This table covers 13 crystals that contain aluminium. For each crystal it gives volume per atom and minimum direct gap. The values come from r2SCAN+D3(BJ) calculations run in VASP 6.6.1.

| crystal | volume per atom (Å³) | minimum direct gap (eV) |
|---|---|---|
| ScAlCl6 (R3) | 23.760 | 4.3 |
| MgAlInO4 (R3m) | 11.034 | 3.6 |
| Ga3AlN4 (P-4m2) | 11.077 | 2.7 |
| AlTe (C2/m) | 31.467 | 2.0 |
| Al2Ga2Se3S (P3m1) | 23.873 | 1.9 |
| Al2BP3 (P3m1) | 17.366 | 1.6 |
| AlGaIn2P4 (R3m) | 22.670 | 1.3 |
| InAlN2 (R3m) | 12.812 | 1.3 |
| Al2PN (Pmc2_1) | 14.538 | 1.2 |
| AlB7P8 (Fmm2) | 17.025 | 0.9 |
| Al3GaSb2As2 (Amm2) | 25.642 | 0.8 |
| AlGaIn2Sb4 (Pmm2) | 31.591 | 0.5 |
| Al2InBN4 (Amm2) | 14.366 | 0.5 |

Knowing the volume per atom of a crystal in this table says little about its minimum direct gap. For ScAlCl6 the volume per atom is 23.760 Å³, and for Al2Ga2Se3S it is 23.873 Å³. These are close. The minimum direct gap is 4.3 eV and 1.9 eV, which is a clear difference. Calculations of this kind do not establish that a crystal can be made. Some of the crystals here exist only on paper.